# Films with (11-20) faces: electron affinity, band gap and ionisation energy

For this part of the report, 9 films with (11-20) faces were calculated with PBEsol in Quantum ESPRESSO 7.5, and their electron affinity, band gap and ionisation energy are given in the table.

<table>
<tr><th>crystal</th><th>crystal structure</th><th>film</th><th>electron affinity (eV)</th><th>band gap (eV)</th><th>ionisation energy (eV)</th></tr>
<tr><td>Rb2PdC2(11-20)</td><td>P-3m1</td><td>5.3 Å</td><td>0.608</td><td>1.02</td><td>1.6</td></tr>
<tr><td>Pb2SeS(11-20)</td><td>R-3m</td><td>8.5 Å</td><td>3.521</td><td>1.14</td><td>4.7</td></tr>
<tr><td>Si(11-20)</td><td>P6_3/mmc</td><td>15.3 Å, H-capped</td><td>3.695</td><td>0.79</td><td>4.5</td></tr>
<tr><td>Zn3Cd2Te2S3(11-20)</td><td>R3m</td><td>6.1 Å</td><td>3.762</td><td>1.86</td><td>5.6</td></tr>
<tr><td>AlIn3P4(11-20)</td><td>P3m1</td><td>10.2 Å</td><td>3.928</td><td>1.47</td><td>5.4</td></tr>
<tr><td>InAgSe2(11-20)</td><td>P3m1</td><td>4.3 Å</td><td>3.938</td><td>1.74</td><td>5.7</td></tr>
<tr><td>MgZn3O4(11-20)</td><td>R3m</td><td>6.5 Å</td><td>4.111</td><td>1.69</td><td>5.8</td></tr>
<tr><td>AlGa2AsP2(11-20)</td><td>P3m1</td><td>7.8 Å</td><td>4.271</td><td>1.09</td><td>5.4</td></tr>
<tr><td>AlGaAsN(11-20)</td><td>P3m1</td><td>7.1 Å</td><td>4.494</td><td>0.52</td><td>5.0</td></tr>
</table>

The largest band gap in the table was found for Zn3Cd2Te2S3(11-20), at 1.86 eV, while the smallest band gap was that of AlGaAsN(11-20), at 0.52 eV. When the crystals were compared, those with a larger band gap mostly also had a higher ionisation energy. The trend was broken by Rb2PdC2(11-20) and AlGaAsN(11-20): although the band gap of Rb2PdC2(11-20) (1.02 eV) was larger than that of AlGaAsN(11-20) (0.52 eV), its ionisation energy (1.6 eV) was lower than that of AlGaAsN(11-20) (5.0 eV).